## Computed gap between filled and empty levels and change in volume per atom of selected bismuth-doped crystals

This table reports calculated gap between filled and empty levels and change in volume per atom for 7 bismuth-doped crystals. The calculations used r2SCAN in the unnamed plane-wave code.

```
crystal	crystal structure	defect	gap between filled and empty levels (eV)	change in volume (%)
InCdSbTe	R3m	Bi-doped, cell of 28 atoms	0.326	0.668
Ag2O3	Fdd2	Bi-doped, cell of 30 atoms	0.000	1.671
MgSe	wurtzite	Bi-doped, cell of 48 atoms	0.950	1.877
NbAu3Te4	P-43m	Bi-doped, cell of 32 atoms	0.000	0.147
Sb4Te4SeS	P1	Bi-doped, cell of 30 atoms	0.000	-0.867
SrSc2O4	Cmcm	Bi-doped, cell of 42 atoms	2.507	2.588
Ag3AsS4	Pmn2_1	Bi-doped, cell of 32 atoms	0.227	2.566
```

Crystals with a larger change in volume per atom tend to have a larger gap between filled and empty levels. The tendency does not hold for Bi-doped Ag2O3 relative to Bi-doped InCdSbTe: with 1.671 % against 0.668 %, Bi-doped Ag2O3 has the larger change in volume per atom, but its gap between filled and empty levels of 0.000 eV is smaller than that of Bi-doped InCdSbTe, 0.326 eV. For Bi-doped SrSc2O4 and Bi-doped Ag3AsS4, the change in volume per atom is almost the same (2.588 % versus 2.566 %), whereas the gap between filled and empty levels differs distinctly (2.507 eV versus 0.227 eV). The mean gap between filled and empty levels is 0.109 eV among the 3 crystals that contain tellurium and 0.921 eV among the remainder.